## Table of bulk modulus and density for crystals of two elements

For 9 crystals of two elements, this entry gives bulk modulus and density as obtained from PET-OMat-S calculations in UPET.

| crystal | structure | bulk modulus (GPa) | density (g/cm³) |
|---|---|---|---|
| CrPt4 | I4/m | 209.16 | 18.37 |
| HgP2 | P4_32_12 | 53.76 | 6.09 |
| TaCd3 | Cu3Au type | 99.49 | 10.80 |
| YMg | P-6m2 | 36.05 | 3.30 |
| AlRh | R-3m | 166.56 | 7.57 |
| Si7Ge | Amm2 | 83.78 | 2.69 |
| Si11Ge | C222 | 97.33 | 3.38 |
| Fe3Pd | P-6m2 | 158.21 | 9.81 |
| PdRu4 | P-3m1 | 259.30 | 12.06 |

A higher bulk modulus goes, on the whole, with a higher density. AlRh runs against this tendency: its bulk modulus of 166.56 GPa is higher than that of TaCd3 (99.49 GPa), yet its density, 7.57 g/cm³, is lower than the 10.80 g/cm³ of TaCd3. Of the crystals listed, PdRu4 has the highest bulk modulus, 259.30 GPa, and YMg the lowest, 36.05 GPa.